We calculated the ionisation energy and electron affinity of 8 films that contain lithium with WC, using SIESTA 5.4.2. The table collects the results. Structure relaxation was done separately, with PBEsol.

| crystal | crystal structure | film | ionisation energy (eV) | electron affinity (eV) |
|---|---|---|---|---|
| LiIO3(10-10) | P6_3 | 4.7 Å | 6.34 | 2.2 |
| LiSiNO(100) | Pca2_1 | 7.8 Å | 6.06 | 2.5 |
| LiNbO3(001) | C2/c | 19.6 Å | 5.94 | 3.1 |
| LiTaO3(11-20) | R3c | 5.1 Å | 6.21 | 2.4 |
| LiCoPO4(100) | I-4 | 7.1 Å | 5.50 | 5.3 |
| Na3LiAgBr2Cl3(100) | Imm2 | 7.9 Å | 5.30 | 2.7 |
| Li4SiGeO6(010) | Cm | 14.2 Å | 5.96 | 1.8 |
| Li3AgPCl(11-20) | R3m | 10.6 Å | 4.25 | 2.8 |

Crystals with a higher ionisation energy mostly have a smaller electron affinity. Compare LiNbO3(001) and Na3LiAgBr2Cl3(100). The ionisation energy of LiNbO3(001) is higher, 5.94 eV against 5.30 eV, but its electron affinity is larger: 3.1 eV against 2.7 eV. The electron affinity ranges from 1.8 eV for Li4SiGeO6(010) up to 5.3 eV for LiCoPO4(100).